This brief collects calculated values of density of states near the Fermi level, density and mean nearest-neighbour distance for 11 crystals of four elements. All calculations were done with LDA in SIESTA 5.4.2.

| crystal | structure | DOS within 0.2 eV of the Fermi level (states/eV per atom) | density (g/cm³) | mean nearest-neighbour distance (Å) |
|---|---|---|---|---|
| Ba2CdTeS6 | I4/m | 0.21 | 4.63 | 2.6623 |
| Sr2HfNbO6 | P4/mmm | 0.21 | 6.88 | 2.1756 |
| Hf2TiWC4 | C2/m | 0.30 | 12.19 | 2.1863 |
| Hf2Ti2NbN5 | Cm | 0.30 | 9.97 | 2.1256 |
| MoSnSe2S2 | Cm | 0.35 | 5.82 | 2.4855 |
| Ti4WC2N3 | R3m | 0.39 | 7.72 | 2.1054 |
| TiVCN | R3m | 0.40 | 5.80 | 2.0604 |
| Al4AgPtRu2 | R-3m | 0.57 | 9.32 | 2.5780 |
| ZrGeSnC | P3m1 | 0.62 | 6.22 | 2.3359 |
| HfSnSO | P3m1 | 0.66 | 8.20 | 2.4584 |
| GaAgTeSe | R3m | 0.67 | 6.54 | 2.5461 |

There is no clear connection between the density of states near the Fermi level and the mean nearest-neighbour distance of these crystals. Of the crystals listed, 3 contain tin. Their mean density of states near the Fermi level is 0.54 states/eV per atom, compared with 0.38 states/eV per atom for the others.

The densities here are likely slightly too high, since LDA usually gives volumes slightly smaller than measured. The calculations do not settle whether these crystals can all be made, and some are purely hypothetical.